Films with (10-10) faces that contain molybdenum, computed mean nearest-neighbour distance and density of states near the Fermi level

Calculations with PBEsol in the unnamed plane-wave code were carried out for 9 films with (10-10) faces that contain molybdenum. The table gives the resulting mean nearest-neighbour distance and density of states near the Fermi level.

```
crystal	crystal structure	film	mean nearest-neighbour distance (Å)	DOS within 0.2 eV of the Fermi level (states/eV per atom)
Zr2MoN3(10-10)	–	8 Å, Mo at the surface	2.1757	0.55
TaMo3N4(10-10)	P-3m1	9.9 Å	2.1192	0.49
Ti3Mo3C2N4(10-10)	–	7 Å, C at the surface	2.0709	0.50
TiMoN2(10-10)	–	7 Å, N at the surface	2.0671	0.58
Ti2ReMoSi2(10-10)	–	8 Å, Mo at the surface	2.4794	0.91
MoN(10-10)	P6_3/mmc	12.3 Å	2.1155	0.52
Ti3Mo3As2N4(10-10)	–	7 Å, As at the surface	2.1689	0.65
IrMo(10-10)	R-3m	5.5 Å	2.6416	1.12
Ti3Mo3P2N4(10-10)	–	7 Å, P at the surface	2.1458	0.65
```

IrMo(10-10) shows the largest mean nearest-neighbour distance, 2.6416 Å, whereas TiMoN2(10-10) shows the smallest, 2.0671 Å. In most cases, a crystal with a larger mean nearest-neighbour distance also has a higher density of states near the Fermi level. Comparing TaMo3N4(10-10) with TiMoN2(10-10) gives a counterexample. The mean nearest-neighbour distance is larger for TaMo3N4(10-10) (2.1192 Å against 2.0671 Å), while the density of states near the Fermi level is lower (0.49 states/eV per atom against 0.58 states/eV per atom).